We calculated the outward shift of the neighbours, defect formation energy and density of states near the Fermi level of 12 point defects in crystals that contain palladium with r2SCAN, using the unnamed code, and list them in the table.

```
crystal   crystal structure                                                       defect  mean outward shift of neighbours (Å)  defect formation energy (eV)  DOS within 0.4 eV of the Fermi level (states/eV per atom)
Mg4Pd3                  R-3  Pd-on-Mg antisite (next to 7 Mg and 7 Pd), cell of 28 atoms                                 −0.01                           1.9                                                      0.377
BaPd2As2             I4/mmm                                 Pd vacancy, cell of 24 atoms                                  0.08                           0.8                                                      0.477
PdGe                   Pnma                          Ge-on-Pd antisite, cell of 32 atoms                                  0.06                           1.8                                                      0.317
PdSe2                  Pa-3                                 Pd vacancy, cell of 23 atoms                                  0.05                           0.7                                                      0.550
ScPd6Sb              P4/mmm                          Sb-on-Sc antisite, cell of 32 atoms                                  0.01                           2.0                                                      0.404
Y3Pd4                   R-3                           Pd-on-Y antisite, cell of 28 atoms                                 −0.13                           3.3                                                      0.441
LaGa3Pd2             P6/mmm                                 Ga vacancy, cell of 35 atoms                                 −0.05                           1.5                                                      0.422
PdTe2             CdI2 type                                 Pd vacancy, cell of 26 atoms                                  0.26                           0.6                                                      0.449
Pd5GeSn              P4/mmm                          Pd-on-Sn antisite, cell of 28 atoms                                 −0.01                           1.9                                                      0.365
HfPd3              P6_3/mmc                   Hf vacancy (site 2 of 2), cell of 31 atoms                                 −0.01                           5.2                                                      0.296
TiPd5Si              P4/mmm           Ti-on-Pd antisite (12-fold site), cell of 28 atoms                                  0.01                           1.2                                                      0.457
Mg2Pd3Si               R-3m                          Pd-on-Si antisite, cell of 24 atoms                                  0.15                           1.8                                                      0.340
```

Among these crystals, the Pd vacancy in PdTe2 has the lowest defect formation energy, 0.6 eV, and the Hf vacancy in HfPd3 the highest, 5.2 eV. Crystals with a higher defect formation energy tend to have a lower density of states near the Fermi level. One exception is the Pd-on-Y antisite in Y3Pd4, which has a higher defect formation energy than the Ge-on-Pd antisite in PdGe (3.3 eV against 1.8 eV) but a higher density of states near the Fermi level (0.441 states/eV per atom against 0.317 states/eV per atom). All defects considered here are neutral, with energies given for atoms exchanged with the pure elements.